The table below lists the electron affinity, ionisation energy and band gap of 7 films with (11-20) faces, as I calculated them with PBEsol+D3(BJ) in GPAW. Before the calculations, the crystal structures had been relaxed with r2SCAN.

```
crystal           crystal structure    film  electron affinity (eV)  ionisation energy (eV)  band gap (eV)
ZnHgTeSe(11-20)                P3m1  10.8 Å                     4.5                    5.35            0.8
AlInSbP(11-20)                  R3m   4.3 Å                     3.5                    5.25            1.7
MgHg2Te2S(11-20)               P3m1   8.9 Å                     4.3                    5.43            1.1
InAs(11-20)                wurtzite   8.6 Å                     4.1                    5.12            1.0
Zn3SeS2(11-20)                 P3m1   7.7 Å                     3.7                    5.94            2.2
ZnCdSe2(11-20)                 P3m1   6.2 Å                     4.0                    5.87            1.9
Al2GaAs2P(11-20)               P3m1   7.9 Å                     4.2                    5.37            1.1
```

I find that a larger electron affinity usually goes with a smaller band gap here. The tendency does not hold for MgHg2Te2S(11-20) and InAs(11-20). The electron affinity of MgHg2Te2S(11-20) is larger (4.3 eV against 4.1 eV), but its band gap (1.1 eV) is larger than that of InAs(11-20) (1.0 eV). No crystal here has a band gap above that of Zn3SeS2(11-20) (2.2 eV) or below that of ZnHgTeSe(11-20) (0.8 eV).